Below are calculated values of the effective electron mass and effective hole mass for 10 crystals of space group C2 that contain arsenic. The method is r2SCAN, and the program is VASP. Unlike the other columns, the mean atomic mass comes from the formula alone.

```
crystal	electron mass (mₑ)	hole mass (mₑ)	mean atomic mass (u)
In5As3P2	0.032	0.09	86.08
AlGa3In2Sb2As4	0.033	0.07	84.08
AlGa5Sb4As2	0.043	0.10	84.37
In5As2P3	0.046	0.11	81.69
Cd2Si2Sb3As	0.051	0.10	90.15
AlGaInSbAs2	0.053	0.11	80.52
Cd2Si2SbAs3	0.073	0.13	78.44
Mg2Ge2Sb3As	0.076	0.13	79.26
CuAg5As2S8	0.140	0.42	63.08
Al8Ga2Sb5AsP4	0.237	0.23	58.15
```

Most crystals with a larger effective electron mass also have a larger effective hole mass. The rule is not strict. AlGa3In2Sb2As4 does not fit the pattern when set beside In5As3P2. Its effective electron mass is larger (0.033 mₑ against 0.032 mₑ). Its effective hole mass is smaller (0.07 mₑ against 0.09 mₑ). The effective electron mass is largest for Al8Ga2Sb5AsP4, with 0.237 mₑ. It is smallest for In5As3P2, with 0.032 mₑ.